Crystals that contain iron: net spin moment per atom and formation energy

The net spin moment per atom and formation energy given here for 14 crystals that contain iron are computed values. They come from PBEsol calculations carried out with Quantum ESPRESSO.

```
crystal,net moment per atom (μB),formation energy (eV/atom)
FeCo2 (CdI2 type),1.908,0.05
FeNi (Fd-3m),1.641,0.01
FeCo (Amm2),2.168,0.00
Fe2Co (Fmmm),2.253,0.00
CrFeTeSe (P3m1),1.000,-0.02
FeNi3 (Cmmm),1.157,-0.04
FeCoSn2 (P2/m),0.379,-0.06
FeNi2Pt (Pmmm),1.107,-0.09
FeCoNi4Pt6 (I4/mmm),0.814,-0.12
YScFe4 (F-43m),0.922,-0.16
Fe2CoNi2Pt3 (Pmm2),1.303,-0.17
FePdB2 (I-4m2),0.196,-0.20
Fe2CoNi3B6 (Amm2),0.188,-0.37
Li3Fe3PdO8 (R-3m),0.974,-1.34
```

Of all crystals listed, FeCo2 has the highest formation energy (0.05 eV/atom). Li3Fe3PdO8 has the lowest formation energy (-1.34 eV/atom). In this table, formation energy and net spin moment per atom mostly rise together. A few crystals may depart from this. Compare FeCoSn2 with Fe2CoNi2Pt3. The formation energy is -0.06 eV/atom for FeCoSn2 and -0.17 eV/atom for Fe2CoNi2Pt3. The net spin moment per atom, however, is 0.379 μB for FeCoSn2 and 1.303 μB for Fe2CoNi2Pt3, so that of FeCoSn2 is smaller. FeCo2 and Fe2Co form another exception. The formation energy of FeCo2 (0.05 eV/atom) is higher than that of Fe2Co (0.00 eV/atom). The net spin moment per atom of FeCo2 (1.908 μB) is, however, smaller than that of Fe2Co (2.253 μB).